The table lists maximum atomic spin moment, change in volume per atom and substitution energy for 8 copper-doped crystals. All values were calculated with r2SCAN in the unnamed code.

\begin{tabular}{lrrrrr}
\hline
crystal & crystal structure & defect & max. spin moment of an atom (μB) & change in volume (\%) & substitution energy (eV) \\
\hline
BaMgF4 & Cmc2\_1 & Cu-doped, cell of 24 atoms & 0.79 & -0.248 & 5.9 \\
MgZnO2 & P3m1 & Cu-doped, cell of 32 atoms & 0.62 & -0.107 & 2.7 \\
NiO & R-3m & Cu-doped, cell of 28 atoms & 1.57 & 0.211 & 1.4 \\
FeNi3 & Cu3Au type & Cu-doped, cell of 32 atoms & 3.21 & 0.280 & 0.5 \\
SiC & P3m1 & Cu-doped, cell of 70 atoms & 0.59 & 0.433 & 5.2 \\
LaAlO3 & R-3c & Cu-doped, cell of 70 atoms & 1.06 & 0.527 & 7.3 \\
Ge3N4 & P6\_3/m & Cu-doped, cell of 42 atoms & 0.86 & 0.616 & 4.8 \\
Co2Si & Pnma & Cu-doped, cell of 24 atoms & 1.15 & 0.827 & 0.5 \\
\hline
\end{tabular}

No clear link between maximum atomic spin moment and change in volume per atom appears here. At the top for change in volume per atom stands Cu-doped Co2Si, with 0.827 %. At the bottom stands Cu-doped BaMgF4, with -0.248 %.

The energies are for neutral defects, with atoms exchanged with the pure elements.